Band gap and ionisation energy of selected single layers

Calculation setup: PBE+D4, code VASP 6.6.1. The table gives band gap and ionisation energy for 10 single layers.

| crystal | band gap (eV) | ionisation energy (eV) |
|---|---|---|
| MgCl2 | 6.1 | 8.226 |
| GaS | 2.6 | 6.266 |
| InSe | 1.6 | 5.998 |
| Bi2Se2S | 1.0 | 5.967 |
| Bi2Se3 | 0.9 | 5.932 |
| Sb2S3 | 0.8 | 5.806 |
| GaInSeS | 1.3 | 5.749 |
| Sb2Se3 | 0.6 | 5.381 |
| GaTe | 1.6 | 5.323 |
| As | 0.3 | 4.091 |

- The ionisation energy of MgCl2 is the highest in the set (8.226 eV), and that of As is the lowest (4.091 eV).
- Sorting by band gap roughly sorts by ionisation energy as well, with a larger band gap usually meaning a higher ionisation energy.
- Compare GaTe with Bi2Se3: band gap 1.6 eV against 0.9 eV, so GaTe has the larger band gap. Its ionisation energy, 5.323 eV, is still lower than the 5.932 eV of Bi2Se3.